The following 15 crystals of space group Fm-3m were calculated with PBEsol in Quantum ESPRESSO 7.5, and the table gives their volume per atom and density.

| crystal | volume per atom (Å³) | density (g/cm³) |
|---|---|---|
| KLi3 | 31.79 | 0.78 |
| Rb3ScCl6 | 33.06 | 2.58 |
| Na3As | 22.29 | 2.68 |
| Rb2TeBr6 | 34.24 | 4.19 |
| CsRbCd2Br6 | 32.77 | 4.68 |
| Cs2GePbBr6 | 36.37 | 4.68 |
| NaSr2ClO6 | 11.53 | 4.75 |
| KGa3 | 21.25 | 4.85 |
| Sr6BiSbN2 | 27.31 | 5.38 |
| Ca2ZrHfO6 | 13.64 | 5.43 |
| Mg2CuAuF6 | 11.85 | 5.93 |
| MgZn7O8 | 9.67 | 6.55 |
| Ge3Sn | 20.24 | 6.90 |
| ZrHfCd2O6 | 13.53 | 7.25 |
| Au7Pd | 16.62 | 18.55 |

In this table the density is highest for Au7Pd and lowest for KLi3, with values of 18.55 g/cm³ and 0.78 g/cm³. There is a tendency for the volume per atom to be smaller in crystals whose density is higher, with some exceptions. The tendency does not hold for Ge3Sn compared with NaSr2ClO6. With a higher density (6.90 g/cm³, against 4.75 g/cm³ for NaSr2ClO6), Ge3Sn has a larger volume per atom, 20.24 Å³ against 11.53 Å³. The higher density of Ge3Sn compared with NaSr2ClO6 comes from the mean atomic mass: 84.15 u for Ge3Sn, 32.97 u for NaSr2ClO6. This more than offsets the larger volume per atom of Ge3Sn. CsRbCd2Br6 (density 4.68 g/cm³) and NaSr2ClO6 (density 4.75 g/cm³) are nearly matched in density. Their volumes per atom, 32.77 Å³ and 11.53 Å³, are not.